Mean nearest-neighbour distance and band gap of crystals that contain gallium

Using SCAN in GPAW 26.7.0, we calculated the mean nearest-neighbour distance and band gap of 7 crystals that contain gallium, and the results are listed below. Mean atomic mass needs no calculation of the crystal. It is fixed by the formula.

```
crystal             mean atomic mass (u)  mean nearest-neighbour distance (Å)  band gap (eV)
Sc2GaN3 (P-3m1)                     33.6                               2.1914            1.2
GaBAsP (Pmm2)                       46.6                               2.1491            0.4
Li2GaPd (F-43m)                     47.5                               2.6029            0.0
SrLi2Ga2 (I4/mmm)                   48.2                               2.7100            0.0
AlGa (CsCl type)                    48.4                               2.7971            0.0
GaAs (zinc blende)                  72.3                               2.4566            0.8
GaInAs2 (R3m)                       83.6                               2.5009            0.0
```

The table spans mean nearest-neighbour distance values from 2.1491 Å for GaBAsP up to 2.7971 Å for AlGa. Crystals with a larger band gap tend to have a smaller mean nearest-neighbour distance, though there are exceptions. Exceptions exist. For Sc2GaN3, the band gap is 1.2 eV and the mean nearest-neighbour distance 2.1914 Å, for GaBAsP they are 0.4 eV and 2.1491 Å, so the band gap of Sc2GaN3 is larger while its mean nearest-neighbour distance is larger.